**Crystals that contain germanium: density, maximum zone-centre phonon frequency without LO shift, elastic constant C33 and elastic constant C44**

The table lists density, maximum zone-centre phonon frequency without LO shift, elastic constant C33 and elastic constant C44 for 7 crystals that contain germanium. All values were calculated with PBE in the unnamed code.

```
crystal      structure  density (g/cm³)  max. phonon at Γ, no LO shift (cm⁻¹)  C33 (GPa)  C44 (GPa)
Cs4TiGeCl12       R-3m            3.006                                   340         15        4.0
Si5GeC4            I-4            3.546                                   751        308      176.1
MgGeN2             R3m            4.208                                   798        285       52.8
Ge3Sn3P8            R3            4.230                                   340        105       17.7
Mg2SiGeO6           R3            4.258                                   712        301       82.4
GeO2          P4_2/mnm            5.940                                   787        502      130.1
ZrGeN2            R-3m            6.082                                   525        317       71.7
```

Look at elastic constant C33 and density side by side. A higher elastic constant C33 usually comes with a higher density. Not every crystal fits. Si5GeC4 has a higher elastic constant C33 than Ge3Sn3P8 (308 GPa against 105 GPa), but a lower density (3.546 g/cm³ against 4.230 g/cm³). Compare the two ends. ZrGeN2 shows the highest density, 6.082 g/cm³. Cs4TiGeCl12 shows the lowest density, 3.006 g/cm³.